Calculated band gaps for crystals that contain fluorine

The table lists the band gaps of 19 crystals that contain fluorine, calculated with PBE in GPAW. All structures were relaxed with PBEsol before these calculations. The formula alone fixes the mean atomic mass, so it is not a calculated result.

```
crystal                    band gap (eV)  mean atomic mass (u)
AlTlF4 (I4/mcm)                      4.2                  51.2
BaCa2F6 (P-3m1)                      6.8                  36.8
MgHgH3F (Amm2)                       0.2                  41.2
CsHfF3 (cubic perovskite)            0.0                  73.7
K2PtF6 (P-3m1)                       2.6                  43.0
InCuF4 (C2/m)                        0.2                  42.4
NbTeF2 (P4/mmm)                      0.0                  64.6
Mg4H7F (Amm2)                        3.9                  10.3
Na3ClF2 (C2/c)                       5.1                  23.7
Tl4AsF (R-3m)                        0.0                 151.9
LiInF4 (Cmmm)                        4.6                  33.0
Cu6I3Br2F (P31m)                     0.1                  78.4
KAl2TlF8 (Cmmm)                      5.1                  37.5
LiAuF6 (R-3)                         2.0                  39.7
Na3ClF2 (C2/m)                       5.0                  23.7
ZrHfGa2P4F2 (Imm2)                   0.0                  57.1
LiF (rock salt)                      9.1                  13.0
Lu3Si2F (P-4m2)                      0.0                 100.0
Li2ClF (P4/mmm)                      6.6                  17.1
```

The table shows a tendency for the mean atomic mass to decrease as the band gap increases. Compare BaCa2F6 with Mg4H7F: BaCa2F6 has the larger band gap (6.8 eV versus 3.9 eV) but the higher mean atomic mass (36.8 u versus 10.3 u). The 4 crystals that contain lithium have a mean band gap of 5.6 eV, the others one of 2.2 eV.